Consider the following 9 crystals that contain vanadium. Their maximum atomic spin moment and band gap on the k-point mesh were calculated using VASP 6.6.1 at the r2SCAN level, and the results are given in the table. All geometries were taken from earlier relaxations with PBE+U. Gaps under 0.1 eV are given as zero. The mean atomic mass column is obtained from the formula alone, not from the computed results.

```
crystal             mean atomic mass (u)  max. spin moment of an atom (μB)  gap on the k-point mesh (eV)
Sr3V2AlO9 (Cm)                      35.7                              0.85                          0.00
VTlGeO5 (C2/c)                      51.0                              1.04                          0.00
V3MnFeO10 (C2/m)                    28.2                              4.43                          0.00
Ba2La2V4O11 (Cmmm)                  49.1                              1.81                          0.00
Na2V2NiF14 (C2/m)                   24.9                              1.77                          0.28
SrLi2V2O7 (Cmcm)                    26.3                              0.00                          0.38
VAgO2F2 (P2_1/m)                    38.1                              0.00                          1.12
Ba4NaV3O12 (Im-3m)                  45.9                              0.00                          1.60
Ba4V2O9 (P6_3/m)                    53.0                              0.00                          2.20
```

As a general tendency, where the maximum atomic spin moment is larger, the band gap on the k-point mesh is smaller. Compare Na2V2NiF14 with Sr3V2AlO9: Na2V2NiF14 has the larger maximum atomic spin moment, 1.77 μB as against 0.85 μB, and yet its band gap on the k-point mesh (0.28 eV) is larger than that of Sr3V2AlO9 (0.00 eV).